**Table of maximum shift of a host atom and maximum gap near the Fermi level for point defects in crystals that contain zinc**

I calculated the maximum shift of a host atom and maximum gap near the Fermi level of 10 point defects in crystals that contain zinc with PBE in the unnamed plane-wave code, and the table below lists the results.

| crystal | crystal structure | defect | max. shift of a host atom (Å) | max. gap near the Fermi level (eV) |
|---|---|---|---|---|
| MnZnS2 | Cm | Zn interstitial, cell of 33 atoms | 2.896 | 0.35 |
| Zn2SeS | P3m1 | S vacancy (site 1 of 2), cell of 31 atoms | 0.771 | 1.54 |
| Zn4SeS3 | Amm2 | Se vacancy, cell of 47 atoms | 0.702 | 1.65 |
| MgZn5S6 | Cm | S vacancy (site 1 of 6), cell of 35 atoms | 0.560 | 1.98 |
| MgZn2O3 | P2/m | H interstitial, cell of 49 atoms | 0.267 | 1.22 |
| Mg2Zn5O7 | R3m | O vacancy (site 6 of 7), cell of 41 atoms | 0.166 | 0.66 |
| MgZnCdTe3 | P3m1 | Zn-on-Cd antisite, cell of 24 atoms | 0.146 | 1.00 |
| Zn2CdSe3 | P3m1 | Cd-on-Zn antisite (site 4 of 4), cell of 48 atoms | 0.145 | 0.72 |
| Mg2ZnCdO4 | Cm | Cd-on-Zn antisite (site 2 of 2), cell of 32 atoms | 0.104 | 1.17 |
| Zn3Be2Te3Se2 | R3m | Be vacancy (next to 1 Se and 3 Te), cell of 29 atoms | 0.091 | 0.84 |

Of all entries, the S vacancy in MgZn5S6 comes out with the largest maximum gap near the Fermi level (1.98 eV), while the Zn interstitial in MnZnS2 has the smallest (0.35 eV). In this set the maximum gap near the Fermi level does not follow the maximum shift of a host atom in any clear way. The 4 crystals that contain sulfur have a mean maximum gap near the Fermi level of 1.38 eV, the others one of 0.93 eV.